We ran PW91 calculations in GPAW 26.7.0 for 15 crystals that contain zirconium. The table gives the resulting mean nearest-neighbour distance and density of states near the Fermi level for each of them.

```
crystal       structure  mean nearest-neighbour distance (Å)  DOS within 0.2 eV of the Fermi level (states/eV per atom)
ZrCd2       cubic Laves                                 2.99                                                        1.4
ZrZn2       cubic Laves                                 2.76                                                        1.3
ZrNi2       cubic Laves                                 2.60                                                        1.0
ZrTaSi2          P4/mmm                                 2.62                                                        0.5
ZrTaGe2          P4/mmm                                 2.67                                                        0.5
ZrTaGe2            Pmm2                                 2.80                                                        0.5
ZrVC2              R-3m                                 2.19                                                        0.5
Zr3TaAl2C2         P3m1                                 2.44                                                        0.4
ZrN           rock salt                                 2.29                                                        0.3
ZrTaB2           P4/mmm                                 2.36                                                        0.3
Zr4AlInC2         P-6m2                                 2.50                                                        0.3
ZrTaC2           P4/mmm                                 2.28                                                        0.3
ZrHfN2            P-6m2                                 2.28                                                        0.3
ZrBe5            P6/mmm                                 2.25                                                        0.3
ZrC           rock salt                                 2.35                                                        0.2
```

In most cases, the crystal with the larger mean nearest-neighbour distance also has the higher density of states near the Fermi level. An exception: ZrTaB2 has a mean nearest-neighbour distance of 2.36 Å and ZrVC2 one of 2.19 Å, so the mean nearest-neighbour distance of ZrTaB2 is larger. Even so, the density of states near the Fermi level of ZrTaB2 (0.3 states/eV per atom) is lower than that of ZrVC2 (0.5 states/eV per atom).